Computed maximum atomic spin moments of crystals that contain nickel

Below are 12 crystals that contain nickel. Their maximum atomic spin moments come from calculations with AM05, run in SIESTA 5.4.2. The crystal structures were relaxed beforehand with PBE, a different method from the one used for these values. One column needs no calculation at all. The mean atomic mass comes straight from the chemical formula.

| crystal | structure | mean atomic mass (u) | max. spin moment of an atom (μB) |
|---|---|---|---|
| MgNiO2 | P3m1 | 28.75 | 1.6 |
| CoNiCuRh | C2 | 71.02 | 1.9 |
| HfNiO3 | R-3 | 57.04 | 1.6 |
| MnNiSb | I-4m2 | 78.46 | 3.7 |
| TiNiO3 | R-3 | 30.91 | 1.5 |
| NiCuRh2F12 | P-1 | 34.75 | 1.7 |
| Fe5Ni4Pt | Pmmm | 70.91 | 2.7 |
| NiO | R-3m | 37.35 | 1.3 |
| Fe3NiPt | P2/m | 84.26 | 2.8 |
| V8CoNi3 | Pm-3m | 53.55 | 0.0 |
| CoNiO2 | Pmmm | 37.41 | 2.4 |
| MnFeCo2Ni2Pt2 | P4/mmm | 92.02 | 3.3 |

For most crystals here, the maximum atomic spin moment and the mean atomic mass change in the same direction. A larger maximum atomic spin moment usually comes with a higher mean atomic mass. The tendency does not hold everywhere. Take MgNiO2 and V8CoNi3. The maximum atomic spin moment of MgNiO2 is 1.6 μB and that of V8CoNi3 is 0.0 μB, so MgNiO2 has the larger maximum atomic spin moment. Even so, the mean atomic mass of MgNiO2 is lower than that of V8CoNi3, 28.75 u compared with 53.55 u.